Crystals of space group I4/mcm that contain boron: calculated lattice parameter a and density

The table below collects the calculated lattice parameter a and density of 9 crystals of space group I4/mcm that contain boron, obtained with r2SCAN in GPAW 26.7.0. As for the mean atomic mass, it follows from the formula and involves no calculation.

```
crystal	a (Å)	density (g/cm³)	mean atomic mass (u)
Ta5SiB2	6.22	14.155	119.3
Ti5SiB2	6.08	4.485	36.1
Mo5SiB2	6.02	8.726	66.2
Ta2B	5.80	15.137	124.2
V5SiB2	5.77	5.661	38.1
W2B	5.56	17.070	126.2
Mo2B	5.54	9.231	67.6
Cr2B	5.11	6.864	38.3
Mn2B	5.03	7.789	40.2
```

Of the crystals listed, Ta5SiB2 has the largest lattice parameter a, 6.22 Å, and Mn2B the smallest, 5.03 Å. Within this set, knowing the lattice parameter a gives no clear indication of the mean atomic mass. Ta2B and V5SiB2 have nearly the same lattice parameter a (5.80 Å and 5.77 Å) but clearly different mean atomic masses (124.2 u and 38.1 u).